Here we collect the density of states near the Fermi level, density and lattice parameter a of 11 crystals of space group P3m1 that contain nitrogen. Every value was calculated with rev-vdW-DF2, using VASP.

```
crystal     DOS within 0.2 eV of the Fermi level (states/eV per atom)  density (g/cm³)  a (Å)
InB2SbN2                                                          0.1            6.493   2.80
Al2B2AsN3                                                         0.1            3.818   2.77
Al2In2SbN3                                                        0.1            5.568   3.24
Ga3InSbN3                                                         0.1            6.337   3.20
InB3As2N2                                                         0.1            5.362   3.18
ZrPbAsN                                                           0.4            7.191   3.47
InB2AsN2                                                          0.1            6.074   2.71
ScGaB2N4                                                          0.6            4.336   2.86
Nb2Mo2CN3                                                         0.3            8.479   2.90
Ga2BSbN2                                                          0.1            5.904   2.96
Al2In2AsN3                                                        0.1            5.197   3.52
```

The lattice parameter a ranges from 2.71 Å for InB2AsN2 up to 3.52 Å for Al2In2AsN3. The density does not follow the lattice parameter a in any obvious way across this set of crystals.